# Properties of crystals that contain hydrogen: band gaps

Listed here are band gaps for 11 crystals that contain hydrogen. The values were obtained from calculations with TASK in VASP. The crystal structures had been relaxed beforehand with HSE06+D3. The mean atomic mass is derived from the chemical formula rather than from the calculations.

| crystal | structure | mean atomic mass (u) | band gap (eV) |
|---|---|---|---|
| ZnH6C2 | P2_1/c | 11 | 6.2 |
| H5C9SClO | P-1 | 12 | 1.6 |
| H4C8N | P-1 | 9 | 1.9 |
| H4C5 | P2_1/c | 7 | 3.7 |
| PTeH2C8F3 | P-1 | 21 | 1.5 |
| H3C4S2NO | P-1 | 13 | 1.6 |
| H2C9S2I2N2 | P-1 | 27 | 1.7 |
| H4CN2O | P-42_1m | 8 | 7.2 |
| H3SeC4 | P2_1/c | 16 | 3.0 |
| H3C4S | P2_1/c | 10 | 3.2 |
| H6C8O | P2_1 | 8 | 3.4 |

- Crystals with a larger band gap mostly have a lower mean atomic mass.
- An exception is seen for ZnH6C2 and H4C8N: ZnH6C2 has the larger band gap of the two (6.2 eV against 1.9 eV), yet its mean atomic mass is higher (11 u against 9 u).
- The band gap is largest for H4CN2O and smallest for PTeH2C8F3, with values of 7.2 eV and 1.5 eV respectively.

Whether all of these crystals can be made is not shown by calculations of this kind, and some exist only on paper.